Films with (010) faces that contain phosphorus and their electron affinity, surface energy and minimum direct gap

The table lists the electron affinity, surface energy and minimum direct gap of 15 films with (010) faces that contain phosphorus. All values were calculated with PBEsol in VASP 6.6.1.

| crystal | crystal structure | film | electron affinity (eV) | surface energy (J/m²) | minimum direct gap (eV) |
|---|---|---|---|---|---|
| AlGa2In2P5(010) | Imm2 | 7.9 Å | 4.22 | 0.792 | 1.41 |
| AlGaInP3(010) | Imm2 | 7.9 Å | 4.24 | 0.824 | 1.50 |
| AgPS3(010) | C2/m | 10.1 Å | 3.91 | 0.250 | 1.64 |
| Ga2InP3(010) | Imm2 | 5.9 Å | 5.19 | 0.863 | 0.83 |
| In6AsP5(010) | Cm | 12.5 Å | 4.16 | 0.683 | 0.95 |
| AlB3PN3(010) | Cm | 4.2 Å | 4.66 | 1.391 | 0.68 |
| RuP2(010) | Pnnm | 11.7 Å | 5.01 | 1.887 | 0.47 |
| AlIn4Sb2P3(010) | Cm | 6.4 Å | 4.63 | 0.598 | 0.65 |
| GaPN2O(010) | Cm | 13.2 Å | 4.34 | 2.135 | 3.08 |
| GaIn2AsP2(010) | Imm2 | 18.4 Å | 4.19 | 0.710 | 0.77 |
| GaInAsP(010) | Cm | 4.1 Å | 3.68 | 0.531 | 1.89 |
| Ga5AsP4(010) | Cm | 7.8 Å | 4.20 | 0.818 | 1.37 |
| Al3Ga2P4N(010) | Cm | 5.6 Å | 4.90 | 0.991 | 0.74 |
| AlGa3As3P(010) | Cm | 9.9 Å | 4.40 | 0.756 | 1.09 |
| AlIn2Sb2P(010) | Imm2 | 4.4 Å | 3.99 | 0.469 | 0.59 |

The electron affinity is largest for Ga2InP3(010) (5.19 eV) and smallest for GaInAsP(010) (3.68 eV). Crystals with a higher surface energy mostly have a larger electron affinity. Compare Ga5AsP4(010) and AlIn4Sb2P3(010). Ga5AsP4(010) has a higher surface energy, 0.818 J/m² against 0.598 J/m². Yet its electron affinity is smaller, 4.20 eV against 4.63 eV. Among the crystals, 5 contain arsenic. On average, their electron affinity is 4.13 eV. The remaining crystals average 4.51 eV.